The density and effective electron mass of 15 crystals that contain yttrium were calculated with r2SCAN in the unnamed plane-wave code, and the results are collected in the following table.

```
crystal      structure  density (g/cm³)  electron mass (mₑ)
Y2AlGaO6            R3              5.8               2.635
Y2ZnNiO6           R-3              6.2               2.284
YScSi2O7            C2              3.8               1.919
Lu3YNi4Sb4       P-43m              9.1               0.706
Y2ScCuAg2O6         C2              5.5               0.670
Y2SiSnO7            Cm              4.6               0.520
GdY3Ga4O12          Pm              6.7               0.477
RbYSeO            Pmm2              3.7               0.419
LaYAl2O6         P-3m1              5.0               0.411
Y2Al2GaInN6         P1              5.1               0.395
Y2ScInN4         I-4m2              6.1               0.346
YAlIn2O6            R3              6.2               0.330
YNbPb2O6         Fm-3m              7.8               0.298
YIn2N3            Cmcm              6.4               0.237
Y2GaN3            P3m1              5.0               0.222
```

Of all the crystals in the table, Y2AlGaO6 has the largest effective electron mass, 2.635 mₑ, and Y2GaN3 the smallest, 0.222 mₑ. No clear connection between the effective electron mass and the density can be read from these values.